**On the band gap and mean nearest-neighbour distance of crystals of space group I4/m that contain oxygen**

Calculations with r2SCAN in the unnamed plane-wave code yield the band gap and mean nearest-neighbour distance of 19 crystals of space group I4/m that contain oxygen, which the table collects.

```
crystal    band gap (eV)  mean nearest-neighbour distance (Å)
Sr2ZrNbO6           0.00                                 2.15
Sr2LiRuO6           0.00                                 2.04
TiMoPb2O6           0.00                                 2.13
Sr2ZrRuO6           0.00                                 2.12
La2ScTiO6           0.00                                 2.11
Ca2LiRuO6           0.00                                 1.99
Sr2NbPbO6           0.00                                 2.14
Sr2RuSnO6           0.33                                 2.11
Sr2AgSbO6           0.98                                 2.12
CuPb2TeO6           1.03                                 2.09
Sr2TiPtO6           1.36                                 2.08
MoTeO6              1.38                                 1.89
Sr2GaSbO6           2.25                                 2.10
CaWPb2O6            2.42                                 2.10
Ba4MgO5             2.66                                 2.42
ScTaPb2O6           2.84                                 2.13
Sr2CdWO6            3.57                                 2.08
Ca2ZrHfO6           4.49                                 2.15
Sr2ZrSnO6           4.83                                 2.17
```

La2ScTiO6 and CaWPb2O6 have nearly the same mean nearest-neighbour distance, 2.11 Å and 2.10 Å, but clearly different band gap: 0.00 eV against 2.42 eV. In this table, the mean nearest-neighbour distance and the band gap are not related in any clear way.